The volume per atom and band gap of crystals that contain oxygen

For 10 crystals that contain oxygen we have calculated the volume per atom and band gap with SOGGA11, using VASP, and the results are collected in the following table. We should add that the mean atomic mass does not come from the calculations, since it is fixed by the chemical formula alone.

```json
[
  {"crystal": "CaAlBiO", "structure": "P6_3mc", "volume per atom (Å³)": 23.65, "band gap (eV)": 1.0, "mean atomic mass (u)": 73.0},
  {"crystal": "CoPtO2", "structure": "R-3m", "volume per atom (Å³)": 10.16, "band gap (eV)": 0.0, "mean atomic mass (u)": 71.5},
  {"crystal": "RuSbO3", "structure": "R3c", "volume per atom (Å³)": 11.20, "band gap (eV)": 0.0, "mean atomic mass (u)": 54.2},
  {"crystal": "CaAlSbO", "structure": "P6_3mc", "volume per atom (Å³)": 22.74, "band gap (eV)": 1.3, "mean atomic mass (u)": 51.2},
  {"crystal": "Ti3SbO2", "structure": "P-3m1", "volume per atom (Å³)": 13.25, "band gap (eV)": 0.0, "mean atomic mass (u)": 49.6},
  {"crystal": "CrSbO3", "structure": "R3c", "volume per atom (Å³)": 12.45, "band gap (eV)": 1.4, "mean atomic mass (u)": 44.4},
  {"crystal": "TeO3", "structure": "Pnma", "volume per atom (Å³)": 12.61, "band gap (eV)": 1.3, "mean atomic mass (u)": 43.9},
  {"crystal": "Sr2TiO4", "structure": "I4/mmm", "volume per atom (Å³)": 14.32, "band gap (eV)": 2.0, "mean atomic mass (u)": 41.0},
  {"crystal": "GeO2", "structure": "rutile", "volume per atom (Å³)": 9.53, "band gap (eV)": 2.2, "mean atomic mass (u)": 34.9},
  {"crystal": "CaTiO3", "structure": "I4/mcm", "volume per atom (Å³)": 11.59, "band gap (eV)": 2.3, "mean atomic mass (u)": 27.2}
]
```

In most cases, a crystal with a larger band gap has a lower mean atomic mass, though this should be read as a tendency rather than a strict rule. The tendency does not hold for CaAlBiO and RuSbO3. With a larger band gap (1.0 eV against 0.0 eV), CaAlBiO still has a higher mean atomic mass (73.0 u against 54.2 u). Among the crystals, 4 contain antimony. Their band gap averages 0.7 eV, and that of the others averages 1.5 eV.